Below are 8 crystals of space group R3m with their volume per atom, minimum optical phonon frequency and maximum zone-centre phonon frequency without LO shift. Each value was calculated in GPAW 26.7.0 with PBE.

```
crystal,volume per atom (Å³),min. optical phonon at Γ (cm⁻¹),"max. phonon at Γ, no LO shift (cm⁻¹)"
CdHgTeS,31.32,23.8,242
GaSbAs2,30.15,28.3,267
Ga2SbAs,26.96,49.4,242
In2TeC,25.45,55.8,481
Si7Ge3,21.45,58.1,489
Si6GeSn,22.53,86.7,464
Li3GaIn,17.32,107.9,361
MoSiC2,11.73,139.0,765
```

Crystals with a larger volume per atom mostly have a lower minimum optical phonon frequency. There are exceptions. One exception is Si6GeSn. It has a larger volume per atom than Si7Ge3 (22.53 Å³ against 21.45 Å³), but its minimum optical phonon frequency is higher (86.7 cm⁻¹ against 58.1 cm⁻¹).

The 3 crystals that contain silicon have a mean volume per atom of 18.57 Å³. The others have a mean of 26.24 Å³. The largest volume per atom belongs to CdHgTeS (31.32 Å³). The smallest volume per atom belongs to MoSiC2 (11.73 Å³). Measured volumes are usually a little smaller than those from PBE. As a result, PBE densities are slightly low.